Calculations with HISS in the unnamed code have given us the gap between filled and empty levels and maximum atomic spin moment of 10 point defects in crystals that contain nitrogen, which are set out in the table below. The structures used here were relaxed beforehand with r2SCAN.

| crystal | crystal structure | defect | gap between filled and empty levels (eV) | max. spin moment of an atom (μB) |
|---|---|---|---|---|
| CuPN2 | I-42d | 5% Ge | 1.1 | 0.163 |
| CN | Pnnm | As-doped, cell of 32 atoms | 2.3 | 0.182 |
| Ba3ZnN2O | P4/mmm | Si-doped, cell of 28 atoms | 0.0 | 0.227 |
| MgCN2 | R-3m | close pair of Ge dopants, cell of 64 atoms | 1.8 | 0.242 |
| Mg3BN3 | P4/mmm | Mg vacancy (4-fold site), cell of 55 atoms | 0.0 | 0.387 |
| CdSiN2 | Pna2_1 | C-doped, cell of 32 atoms | 1.8 | 0.417 |
| MgSiN2 | Pna2_1 | B-doped, cell of 32 atoms | 1.2 | 0.459 |
| Si3N4 | P31c | Zn-doped, cell of 28 atoms | 1.3 | 0.589 |
| AlN | wurtzite | far pair of Na dopants, cell of 48 atoms | 1.8 | 0.662 |
| SiGe3Sn2N8 | R3m | Ge vacancy, cell of 27 atoms | 0.7 | 0.664 |

Knowing the gap between filled and empty levels of a crystal in this table tells us little about its maximum atomic spin moment.